**Calculated band gaps of crystals of two elements**

Table 1 gives calculated values of band gaps for 6 crystals of two elements. The calculations used PBEsol and were run in VASP 6.6.1. The mean atomic mass requires no calculation beyond the formula of each crystal.

```
crystal,structure,band gap (eV),mean atomic mass (u)
PbSe,Cm,1.6,143
BaTe,rock salt,1.4,132
Bi2S3,Pnma,1.3,103
InSe,P6_3/mmc,0.4,97
PtGe15,F-43m,0.0,80
AlO2,Pnma,0.0,20
```

Crystals with a larger band gap tend to have a higher mean atomic mass.